Calculated with PBEsol in FLEUR, the minimum direct gap and effective electron mass of 6 crystals that contain niobium are set out below. Each structure had first been relaxed with r2SCAN.

```
crystal                minimum direct gap (eV)  electron mass (mₑ)
KBaHfNbO6 (F-43m)                          2.4               0.484
NbRhPb (half-Heusler)                      1.0               0.210
NbRhSi (half-Heusler)                      0.8               0.176
KNbO3 (R3m)                                3.2               0.749
NaNbO3 (R3m)                               3.4               0.746
NbRhGe (half-Heusler)                      1.0               0.200
```

The values of minimum direct gap span the interval between NbRhSi, with 0.8 eV, and NaNbO3, with 3.4 eV. On the whole, a larger effective electron mass goes with a larger minimum direct gap. KNbO3 is an exception: its effective electron mass is larger than that of NaNbO3 (0.749 mₑ against 0.746 mₑ), yet its minimum direct gap is smaller (3.2 eV against 3.4 eV). The mean minimum direct gap is 3.0 eV for the 3 crystals that contain oxygen and 0.9 eV for the remainder.